**Crystals that contain carbon: mean nearest-neighbour distance and maximum zone-centre phonon frequency without LO shift**

For 9 crystals that contain carbon, we collect here the mean nearest-neighbour distance and maximum zone-centre phonon frequency without LO shift as obtained from optB86b-vdW calculations carried out in VASP 6.6.1.

```
crystal          mean nearest-neighbour distance (Å)  max. phonon at Γ, no LO shift (cm⁻¹)
CO2 (Cmce)                                    1.1751                                2348.2
Re3SnC (Pm-3m)                                2.2465                                 612.3
SiSn3C4 (P-43m)                               2.0295                                 682.2
Ru3GaC (Pm-3m)                                2.1680                                 569.5
HfC (rock salt)                               2.3153                                 437.9
ZrRu3C (Pm-3m)                                2.2056                                 546.0
Al2CS (R3m)                                   2.0393                                 724.3
MoC (rock salt)                               2.1789                                 390.2
InC (P6_3/mmc)                                2.2289                                 481.4
```

The maximum zone-centre phonon frequency without LO shift and the mean nearest-neighbour distance broadly move in opposite directions: where the maximum zone-centre phonon frequency without LO shift is higher, the mean nearest-neighbour distance is usually smaller. An example of an exception is provided by Re3SnC and MoC. The maximum zone-centre phonon frequency without LO shift is higher for Re3SnC (612.3 cm⁻¹) than for MoC (390.2 cm⁻¹), but the mean nearest-neighbour distance is larger for Re3SnC, at 2.2465 Å against 2.1789 Å. In terms of maximum zone-centre phonon frequency without LO shift, the table spans from MoC, at 390.2 cm⁻¹, up to CO2, at 2348.2 cm⁻¹.